Formation energy, mean nearest-neighbour distance and density of states near the Fermi level for a set of crystals that contain gold

For 9 crystals that contain gold I calculated the formation energy, mean nearest-neighbour distance and density of states near the Fermi level with revPBE, running the calculations in GPAW. The table lists the results.

| crystal | formation energy (eV/atom) | mean nearest-neighbour distance (Å) | DOS within 0.2 eV of the Fermi level (states/eV per atom) |
|---|---|---|---|
| FeAuSe2 (R3m) | 0.017 | 2.45 | 1.038 |
| CoAuSe2 (R3m) | 0.077 | 2.33 | 0.884 |
| Y2MgAu2Sn (P3m1) | -0.685 | 2.89 | 0.782 |
| Ni2AuSn (F-43m) | 0.052 | 2.72 | 0.655 |
| ScGaAu (P6_3mc) | -0.726 | 2.73 | 0.596 |
| ScAlAu (P6_3mc) | -0.738 | 2.73 | 0.577 |
| MgAu2C2 (P-3m1) | 1.191 | 2.30 | 0.560 |
| LaAl3Au (I4mm) | -0.662 | 2.71 | 0.269 |
| AgAuO (P4/mmm) | 0.294 | 2.29 | 0.247 |

Of all the crystals here, MgAu2C2 has the highest formation energy (1.191 eV/atom) and ScAlAu the lowest formation energy (-0.738 eV/atom). Most crystals with a higher formation energy come out with a smaller mean nearest-neighbour distance. This does not hold for Y2MgAu2Sn and ScAlAu: Y2MgAu2Sn has the higher formation energy of the two, -0.685 eV/atom against -0.738 eV/atom, and still the larger mean nearest-neighbour distance, 2.89 Å against 2.73 Å.